# Calculated volume per atom, formation energy and band gap of crystals that contain sulfur

For 10 crystals that contain sulfur, the volume per atom, formation energy and band gap were calculated with GAM, using VASP. The results are given in the table below.

| crystal | structure | volume per atom (Å³) | formation energy (eV/atom) | band gap (eV) |
|---|---|---|---|---|
| RuS2 | rutile | 17.659 | 0.065 | 0.00 |
| Ga2SiS | I-42d | 22.873 | -0.232 | 1.38 |
| Be3CuS4 | P-43m | 15.829 | -0.303 | 0.00 |
| In2CuAgS4 | I-4 | 24.498 | -0.371 | 0.48 |
| LiIn2AgS4 | I-4 | 25.121 | -0.599 | 1.68 |
| Mg6Se5S | C2/m | 20.907 | -0.728 | 1.91 |
| Mg4Se3S | P-43m | 26.269 | -0.871 | 2.72 |
| Ca2Mg4TeS5 | C2/m | 21.558 | -1.079 | 1.59 |
| Sc2S3 | C2/m | 21.872 | -1.470 | 1.38 |
| SrCa2S3 | P-3m1 | 25.166 | -1.820 | 2.70 |

For the 3 crystals that contain magnesium, the band gap averages 2.07 eV. The other crystals average 1.09 eV. Crystals with a larger volume per atom tend to have a larger band gap as well. The tendency does not hold for every pair. For In2CuAgS4, the volume per atom is larger than for Mg6Se5S (24.498 Å³ and 20.907 Å³), but the band gap is smaller (0.48 eV and 1.91 eV).